### Computed density of states near the Fermi level and Fermi velocity of crystals that contain lutetium

This file holds density of states near the Fermi level and Fermi velocity for 7 crystals that contain lutetium. The values come from vdW-DF-cx calculations run in SIESTA. Unlike the other values, the mean atomic mass does not come from the calculations. It is fixed by the formula.

| crystal | DOS within 0.2 eV of the Fermi level (states/eV per atom) | mean Fermi velocity (×10⁵ m/s) | mean atomic mass (u) |
|---|---|---|---|
| LuAu (CsCl type) | 0.48 | 7.2 | 186 |
| LuAg (CsCl type) | 0.53 | 6.3 | 141 |
| LuTlCu2 (Heusler) | 0.31 | 8.0 | 127 |
| LuInCu2 (Heusler) | 0.33 | 7.2 | 104 |
| LuNi2Sn (Heusler) | 0.65 | 3.9 | 103 |
| LiLuCu2 (Heusler) | 0.67 | 5.4 | 77 |
| LuH2 (fluorite) | 0.19 | 7.2 | 59 |

The table shows a trend. Where the density of states near the Fermi level is higher, the Fermi velocity is mostly lower. One exception is LuTlCu2. It has a higher density of states near the Fermi level than LuH2 (0.31 states/eV per atom against 0.19 states/eV per atom), but its Fermi velocity is higher (8.0 ×10⁵ m/s against 7.2 ×10⁵ m/s). The highest Fermi velocity belongs to LuTlCu2 (8.0 ×10⁵ m/s). The lowest Fermi velocity belongs to LuNi2Sn (3.9 ×10⁵ m/s).